Calculations with PBE in VASP 6.6.1 were carried out for 17 crystals with the cubic perovskite structure, and the resulting density and lattice parameter a are tabulated below. The mean atomic mass is not a result of the calculations but follows directly from the chemical formula.

\begin{tabular}{lrrr}
\hline
crystal & density (g/cm³) & mean atomic mass (u) & a (Å) \\
\hline
TaNbSb3 & 7.2 & 127.8 & 5.28 \\
InCdI3 & 4.7 & 121.6 & 5.97 \\
DyMgSb3 & 4.8 & 110.4 & 5.75 \\
InWSe3 & 7.1 & 107.1 & 5.01 \\
NbPdSe3 & 6.4 & 87.2 & 4.83 \\
PdRuGe3 & 6.6 & 85.1 & 4.74 \\
RbCrBr3 & 4.0 & 75.4 & 5.39 \\
RhBSe3 & 7.0 & 70.1 & 4.37 \\
BeRuSe3 & 5.0 & 69.4 & 4.86 \\
AgPdCl3 & 4.3 & 64.1 & 5.00 \\
CdSeS3 & 4.2 & 57.5 & 4.83 \\
LiWS3 & 6.2 & 57.4 & 4.25 \\
HfHCl3 & 4.0 & 57.2 & 4.92 \\
NaHgF3 & 4.9 & 56.1 & 4.56 \\
NaWF3 & 6.5 & 52.8 & 4.07 \\
NbVS3 & 4.3 & 48.0 & 4.54 \\
NaBeF3 & 3.3 & 17.8 & 3.56 \\
\hline
\end{tabular}

On the whole, a higher mean atomic mass is accompanied by a larger lattice parameter a, though some exceptions occur. The trend does not hold for RhBSe3 and HfHCl3: although RhBSe3 has the higher mean atomic mass of the two (70.1 u against 57.2 u), its lattice parameter a of 4.37 Å is smaller than the 4.92 Å of HfHCl3. Averaged over the 3 crystals that contain sodium, the lattice parameter a comes to 4.06 Å, against 4.98 Å for the crystals that do not. The lattice parameter a ranges from 3.56 Å for NaBeF3 to 5.97 Å for InCdI3.